### Table of calculated mean nearest-neighbour distance and band gap: crystals of space group Pm that contain oxygen

Listed below are 15 crystals of space group Pm that contain oxygen together with their mean nearest-neighbour distance and band gap. Each value comes from a calculation with LDA in VASP 6.6.1.

\begin{tabular}{lrr}
\hline
crystal & mean nearest-neighbour distance (Å) & band gap (eV) \\
\hline
La3YO6 & 2.314 & 3.7 \\
BaCaSn2O6 & 2.139 & 1.3 \\
CaCdSn2O4 & 2.124 & 0.8 \\
Mg3Cd5O8 & 2.055 & 0.3 \\
BaSrTe2O6 & 2.033 & 1.9 \\
HfSnO4 & 2.029 & 2.1 \\
CdCuSn2O4 & 2.022 & 0.0 \\
MgZn2CdO4 & 1.970 & 0.7 \\
Mg2Zn4CdCuO8 & 1.953 & 0.0 \\
Hf2GeSnO8 & 1.945 & 2.8 \\
Zn2AlGa2InO8 & 1.923 & 1.6 \\
Mg3Cu5O8 & 1.917 & 0.0 \\
HfWO5 & 1.891 & 1.4 \\
ZrHfTi2O8 & 1.872 & 3.3 \\
ZrTi3O8 & 1.845 & 3.0 \\
\hline
\end{tabular}

The mean nearest-neighbour distance does not follow the band gap in any clear way across this set. The 3 crystals that contain copper have a mean band gap of 0.0 eV. For the others, the mean is 1.9 eV.